Mean nearest-neighbour distance and work function of films with (110) faces that contain palladium

Calculated values of mean nearest-neighbour distance and work function for 8 films with (110) faces that contain palladium are collected in the table. The calculations used PBEsol in GPAW.

```
crystal,crystal structure,film,mean nearest-neighbour distance (Å),work function (eV)
Zr4Zn2AuPd(110),–,"10 Å, Au at the surface",2.83,4.39
AuPd(110),P4/mmm,10.0 Å,2.80,5.46
Hf2Pd(110),I4/mmm,6.9 Å,2.77,3.95
Pd(110),fcc,12.3 Å,2.69,4.96
AgPdRh2(110),–,"8 Å, Ag at the surface",2.64,5.04
Zn2PdPt(110),Cmcm,10.4 Å,2.56,4.83
FeCoPd(110),I4mm,5.8 Å,2.42,4.87
Co4CuPd(110),–,"7 Å, Cu at the surface",2.37,4.76
```

In this table the work function and the mean nearest-neighbour distance show no clear relation.